# Memo on mean nearest-neighbour distance, density, maximum zone-centre phonon frequency without LO shift and minimum optical phonon frequency of crystals of three elements

For 9 crystals of three elements I calculated the mean nearest-neighbour distance, density, maximum zone-centre phonon frequency without LO shift and minimum optical phonon frequency with PW91 in SIESTA. The results are in the table that follows.

```
crystal          structure  mean nearest-neighbour distance (Å)  density (g/cm³)  max. phonon at Γ, no LO shift (cm⁻¹)  min. optical phonon at Γ (cm⁻¹)
B2AsN                P-4m2                               1.7932              4.7                                 839.4                           320.79
GaH2F               P4/mmm                               1.7986              3.1                                1653.0                            73.61
NbRuO4                Cmmm                               2.0164              6.2                                 660.8                          -144.55
CuSbF4                Cmmm                               2.1416              4.8                                 406.5                           -63.81
B2SbAs                P3m1                               2.1587              5.5                                 649.0                           107.06
BaSnO3    cubic perovskite                               2.2787              6.8                                 588.0                           121.48
InCu2Ag3             P-6m2                               2.7597              9.3                                 208.1                            43.96
K10BrN3              P-6m2                               2.8915              1.7                                 275.5                           -39.10
SrSnS2                Pmm2                               2.8960              4.2                                 223.6                           -76.76
```

Sorting the table by maximum zone-centre phonon frequency without LO shift puts most crystals in roughly the reverse order by mean nearest-neighbour distance, so a higher maximum zone-centre phonon frequency without LO shift usually means a smaller mean nearest-neighbour distance. An example against the trend: GaH2F has a higher maximum zone-centre phonon frequency without LO shift than B2AsN, 1653.0 cm⁻¹ compared with 839.4 cm⁻¹, and still a larger mean nearest-neighbour distance, 1.7986 Å compared with 1.7932 Å. Of all entries, SrSnS2 shows the largest mean nearest-neighbour distance (2.8960 Å), while B2AsN shows the smallest mean nearest-neighbour distance (1.7932 Å). The phonon table uses negative numbers for imaginary frequencies. If the table contains one, the structure is not stable in the form shown, and I treat it accordingly.